This table holds calculated surface energy, ionisation energy, minimum direct gap and electron affinity for 16 films with (010) faces. The method was PBEsol, run in VASP 6.6.1.

| crystal | crystal structure | film | surface energy (J/m²) | ionisation energy (eV) | minimum direct gap (eV) | electron affinity (eV) |
|---|---|---|---|---|---|---|
| Al2Ga3As5(010) | Cm | 8.1 Å | 0.73 | 5.145 | 1.24 | 4.171 |
| Ga2InAs3(010) | Cmc2_1 | 3.5 Å | 0.47 | 5.207 | 1.70 | 3.611 |
| Ga2In2As3P(010) | Cm | 4.1 Å | 0.47 | 5.281 | 1.76 | 3.676 |
| AlInP2(010) | Pmc2_1 | 13.8 Å | 0.67 | 5.366 | 1.68 | 3.996 |
| NaLiS2(010) | C2/m | 11.4 Å | 0.46 | 4.738 | 1.35 | 3.659 |
| Ag2O3(010) | Fdd2 | 12.8 Å | 1.16 | 6.622 | 0.33 | 6.438 |
| YSc2AlInN5(010) | Imm2 | 6.9 Å | 1.03 | 3.885 | 0.85 | 3.037 |
| Zn5TeSeS3(010) | Imm2 | 7.9 Å | 0.41 | 5.157 | 1.49 | 3.664 |
| MgZn2CdS4(010) | Cm | 3.9 Å | 0.40 | 6.342 | 2.98 | 3.366 |
| Li2PdO2(010) | Immm | 7.6 Å | 0.70 | 4.045 | 1.33 | 3.100 |
| Au2O3(010) | Fdd2 | 12.8 Å | 1.30 | 6.535 | 0.28 | 6.319 |
| Al2GaIn2P5(010) | Cm | 6.0 Å | 0.87 | 5.477 | 0.79 | 4.947 |
| CaZrS3(010) | Pnma | 3.7 Å | 0.45 | 6.199 | 2.18 | 4.076 |
| Cd5Te4Se(010) | R3m | 9.1 Å | 0.26 | 5.347 | 1.38 | 3.967 |
| Al2GaAsP2(010) | Imm2 | 11.7 Å | 1.02 | 5.313 | 1.54 | 4.357 |
| Sc2GaN3(010) | Immm | 8.9 Å | 1.08 | 4.081 | 0.92 | 3.228 |

- In most pairs of crystals, the one with the larger minimum direct gap has the lower surface energy.
- Check Ga2In2As3P(010) and Cd5Te4Se(010) for yourself. Ga2In2As3P(010) has the larger minimum direct gap (1.76 eV, against 1.38 eV for Cd5Te4Se(010)), yet its surface energy (0.47 J/m²) is higher than that of Cd5Te4Se(010) (0.26 J/m²).
- For Au2O3(010), the surface energy is 1.30 J/m². No other crystal here reaches that. At the other end stands Cd5Te4Se(010), with 0.26 J/m².